## Films with (010) faces that contain silicon compared by work function, surface energy and mean nearest-neighbour distance

Here we look at 14 films with (010) faces that contain silicon. For each one, the work function, surface energy and mean nearest-neighbour distance were computed with PBE, using VASP 6.6.1, and the results are collected in the table.

```json
[
  {"crystal": "ScNbSi2(010)", "crystal structure": "Pmc2_1", "film": "5.2 Å", "work function (eV)": 3.96, "surface energy (J/m²)": 1.9, "mean nearest-neighbour distance (Å)": 2.534},
  {"crystal": "Si5SnC2(010)", "crystal structure": "Cm", "film": "8.9 Å", "work function (eV)": 4.73, "surface energy (J/m²)": 1.1, "mean nearest-neighbour distance (Å)": 2.024},
  {"crystal": "ScNbSi4(010)", "crystal structure": "Amm2", "film": "3.6 Å", "work function (eV)": 4.32, "surface energy (J/m²)": 1.8, "mean nearest-neighbour distance (Å)": 2.471},
  {"crystal": "WSiGe(010)", "crystal structure": "Cmcm", "film": "16.1 Å", "work function (eV)": 4.30, "surface energy (J/m²)": 1.8, "mean nearest-neighbour distance (Å)": 2.617},
  {"crystal": "TiNbSi4(010)", "crystal structure": "Amm2", "film": "3.6 Å", "work function (eV)": 4.66, "surface energy (J/m²)": 2.0, "mean nearest-neighbour distance (Å)": 2.467},
  {"crystal": "YbZrSi2(010)", "crystal structure": "Amm2", "film": "8.2 Å", "work function (eV)": 3.60, "surface energy (J/m²)": 1.5, "mean nearest-neighbour distance (Å)": 2.636},
  {"crystal": "Zr3Ru2WSi3(010)", "crystal structure": "Amm2", "film": "11.9 Å", "work function (eV)": 3.92, "surface energy (J/m²)": 2.5, "mean nearest-neighbour distance (Å)": 2.576},
  {"crystal": "CoIrSi2(010)", "crystal structure": "Pmc2_1", "film": "18.6 Å", "work function (eV)": 4.69, "surface energy (J/m²)": 2.7, "mean nearest-neighbour distance (Å)": 2.299},
  {"crystal": "WMoSi4(010)", "crystal structure": "Cmmm", "film": "7.9 Å", "work function (eV)": 4.43, "surface energy (J/m²)": 2.3, "mean nearest-neighbour distance (Å)": 2.541},
  {"crystal": "W3MoSi8(010)", "crystal structure": "Immm", "film": "11.8 Å", "work function (eV)": 4.47, "surface energy (J/m²)": 2.5, "mean nearest-neighbour distance (Å)": 2.567},
  {"crystal": "La2CdSi(010)", "crystal structure": "Amm2", "film": "6.8 Å", "work function (eV)": 3.03, "surface energy (J/m²)": 0.9, "mean nearest-neighbour distance (Å)": 2.914},
  {"crystal": "Sr2Si(010)", "crystal structure": "Pnma", "film": "7.7 Å", "work function (eV)": 2.71, "surface energy (J/m²)": 0.6, "mean nearest-neighbour distance (Å)": 3.059},
  {"crystal": "PtSi(010)", "crystal structure": "Pnma", "film": "3.6 Å", "work function (eV)": 5.06, "surface energy (J/m²)": 1.1, "mean nearest-neighbour distance (Å)": 2.452},
  {"crystal": "TiSi2(010)", "crystal structure": "Fddd", "film": "6.2 Å", "work function (eV)": 4.67, "surface energy (J/m²)": 1.8, "mean nearest-neighbour distance (Å)": 2.523}
]
```

- As a rough rule, crystals with a larger mean nearest-neighbour distance tend to have a smaller work function.
- Not every pair follows this rule. W3MoSi8(010) has a larger mean nearest-neighbour distance than ScNbSi2(010) (2.567 Å against 2.534 Å), yet its work function is larger: 4.47 eV against 3.96 eV.
- Scanning the mean nearest-neighbour distance column, you will find the largest value for Sr2Si(010), at 3.059 Å, and the smallest for Si5SnC2(010), at 2.024 Å.